### Crystals of three elements, mean nearest-neighbour distance and density from calculation

The table lists the calculated mean nearest-neighbour distance and density of 13 crystals of three elements, obtained with PET-MAD-S 1.6+D3(BJ) in UPET.

```
crystal           mean nearest-neighbour distance (Å)  density (g/cm³)
AlB7As8 (Imm2)                                   1.97              3.8
Zn5HgTe6 (Cm)                                    2.64              6.2
Sb2Te2Se (R3m)                                   2.94              6.3
Zn3HgS4 (Pm)                                     2.35              5.3
LaCuO2 (R-3m)                                    1.95              5.5
SrHfO3 (Pnma)                                    2.16              7.7
In2PN (P3m1)                                     2.28              5.7
MgZn3Cl8 (Immm)                                  2.41              3.4
Mg2GeO4 (P-3m1)                                  1.84              4.1
ZnHg4S5 (I-4m2)                                  2.49              7.0
ZrGeTe4 (Cmc2_1)                                 2.73              6.3
LuNbO4 (P-4m2)                                   2.06              8.4
GaAuF4 (Cmmm)                                    1.97              6.6
```

The largest mean nearest-neighbour distance, 2.94 Å, belongs to Sb2Te2Se, the smallest, 1.84 Å, to Mg2GeO4. Here density gives no clear indication of mean nearest-neighbour distance.